# Ionisation energy, electron affinity and band gap of films that contain lead

The table lists the ionisation energy, electron affinity and band gap of 7 films that contain lead. All values were calculated with RPBE in VASP 6.6.1. Before these calculations, the structures were relaxed with PBEsol.

```
crystal            crystal structure    film  ionisation energy (eV)  electron affinity (eV)  band gap (eV)
Pb6SeS5(010)                    C2/m  18.9 Å                     4.0                     3.8          0.162
Pb5Se4S(110)                  I4/mmm  12.1 Å                     4.2                     3.2          0.998
SnPb2Se3(11-20)                P-3m1   4.3 Å                     4.5                     3.2          1.302
Pb5Te2Se2S(11-20)                R3m   8.8 Å                     4.6                     3.5          1.076
CdPbSe2(11-20)                  R-3m   8.3 Å                     4.7                     3.6          1.133
PbF2(010)                       Pnma   3.9 Å                     6.7                     2.1          4.561
PbCl2(110)                  fluorite   4.9 Å                     6.7                     3.0          3.739
```

The largest band gap in the table is that of PbF2(010), 4.561 eV. The smallest is that of Pb6SeS5(010), 0.162 eV. Crystals with a higher ionisation energy mostly have a larger band gap as well.

Compare Pb5Te2Se2S(11-20) and SnPb2Se3(11-20). The ionisation energy is 4.6 eV for Pb5Te2Se2S(11-20) and 4.5 eV for SnPb2Se3(11-20). The band gap of Pb5Te2Se2S(11-20), 1.076 eV, is nevertheless smaller than that of SnPb2Se3(11-20), 1.302 eV. The mean band gap is 0.745 eV over the 3 crystals that contain sulfur and 2.684 eV over the remaining ones.